The table below lists the defect formation energy and maximum atomic spin moment of 12 point defects in crystals that contain germanium, calculated with LDA in VASP.

<table>
<tr><th>crystal</th><th>crystal structure</th><th>defect</th><th>defect formation energy (eV)</th><th>max. spin moment of an atom (μB)</th></tr>
<tr><td>GeSeS</td><td>–</td><td>Se vacancy, sheet, cell of 35 atoms</td><td>0.1</td><td>0.0</td></tr>
<tr><td>Si2Ge</td><td>P3m1</td><td>Ge vacancy (next to 4 Ge), cell of 35 atoms</td><td>2.2</td><td>0.0</td></tr>
<tr><td>Si3Ge3N8</td><td>P-6</td><td>N vacancy (next to 3 Ge), cell of 27 atoms</td><td>3.5</td><td>0.1</td></tr>
<tr><td>Si5GeN8</td><td>I-4</td><td>N vacancy (next to 1 Ge and 2 Si), cell of 27 atoms</td><td>4.7</td><td>0.1</td></tr>
<tr><td>Ge4SN4O</td><td>Cm</td><td>N vacancy (site 2 of 2), cell of 29 atoms</td><td>3.2</td><td>0.2</td></tr>
<tr><td>Mg2SiGeN4</td><td>P2_1</td><td>Mg vacancy (site 1 of 2), cell of 31 atoms</td><td>6.9</td><td>0.3</td></tr>
<tr><td>SiGeN2O</td><td>Cc</td><td>N interstitial, cell of 31 atoms</td><td>3.3</td><td>0.4</td></tr>
<tr><td>Mg2TiGeO6</td><td>R3</td><td>Ge vacancy, cell of 39 atoms</td><td>11.5</td><td>0.5</td></tr>
<tr><td>Ge3N4</td><td>P31c</td><td>N interstitial, cell of 29 atoms</td><td>4.2</td><td>0.5</td></tr>
<tr><td>HfGeSn2O8</td><td>Cmm2</td><td>Sn vacancy (site 2 of 2), cell of 23 atoms</td><td>12.3</td><td>0.6</td></tr>
<tr><td>GePbO4</td><td>Pmn2_1</td><td>Pb vacancy, cell of 23 atoms</td><td>9.3</td><td>0.6</td></tr>
<tr><td>GeO2</td><td>P3_221</td><td>Ge vacancy, cell of 26 atoms</td><td>12.6</td><td>0.8</td></tr>
</table>

- As a general tendency, rather than a rule, the crystals with a larger maximum atomic spin moment are also those with a higher defect formation energy.
- The tendency does not hold for the N interstitial in SiGeN2O and the N vacancy in Si5GeN8. The maximum atomic spin moment is 0.4 μB for the N interstitial in SiGeN2O and 0.1 μB for the N vacancy in Si5GeN8, but the defect formation energy of the N interstitial in SiGeN2O, 3.3 eV, is lower than the 4.7 eV of the N vacancy in Si5GeN8.
- Separating the 6 crystals that contain oxygen from the remainder gives mean values of the maximum atomic spin moment of 0.5 μB and 0.2 μB, respectively.

Each defect is taken to be neutral, and its energy is calculated for the exchange of atoms with the pure elements.